### Point defects in crystals that contain tantalum: outward shift of the neighbours, defect formation energy and maximum shift of a host atom

For 7 point defects in crystals that contain tantalum I calculated the outward shift of the neighbours, defect formation energy and maximum shift of a host atom with SevenNet-l3i5, using SevenNet, and collected the results in the table below.

```
crystal	crystal structure	defect	mean outward shift of neighbours (Å)	defect formation energy (eV)	max. shift of a host atom (Å)
TaNb3O8	Cmmm	Nb vacancy (site 2 of 2), cell of 23 atoms	0.173	1.01	0.285
TaCu3Se4	P-43m	Se vacancy, cell of 31 atoms	0.165	2.83	0.248
TaNbVN3	P3m1	N vacancy (next to 3 Nb and 3 V), cell of 23 atoms	0.084	2.23	0.147
TaNbAl2O8	Pnc2	Al-on-Nb antisite, cell of 48 atoms	-0.040	3.92	0.076
BaSrTa2O6	P4/mmm	O vacancy (site 3 of 3), cell of 29 atoms	-0.073	6.08	0.073
TaNbRu6	C2/m	Ta vacancy, cell of 31 atoms	-0.089	3.19	0.200
TaNbW2	Pmmm	Ta vacancy, cell of 31 atoms	-0.101	2.62	0.127
```

Looking down the columns, crystals with a higher defect formation energy usually show a smaller maximum shift of a host atom. Compare the Se vacancy in TaCu3Se4 with the N vacancy in TaNbVN3. Although the Se vacancy in TaCu3Se4 has the higher defect formation energy, 2.83 eV against 2.23 eV, its maximum shift of a host atom of 0.248 Å is larger than that of the N vacancy in TaNbVN3, 0.147 Å.

The Ta vacancy in TaNbRu6 and the Ta vacancy in TaNbW2 are also an exception. The defect formation energy of the Ta vacancy in TaNbRu6 (3.19 eV) is higher than that of the Ta vacancy in TaNbW2 (2.62 eV), and still the maximum shift of a host atom of the Ta vacancy in TaNbRu6 (0.200 Å) is larger than the 0.127 Å of the Ta vacancy in TaNbW2. If you sort by defect formation energy, the O vacancy in BaSrTa2O6 comes out on top with 6.08 eV and the Nb vacancy in TaNb3O8 at the bottom with 1.01 eV.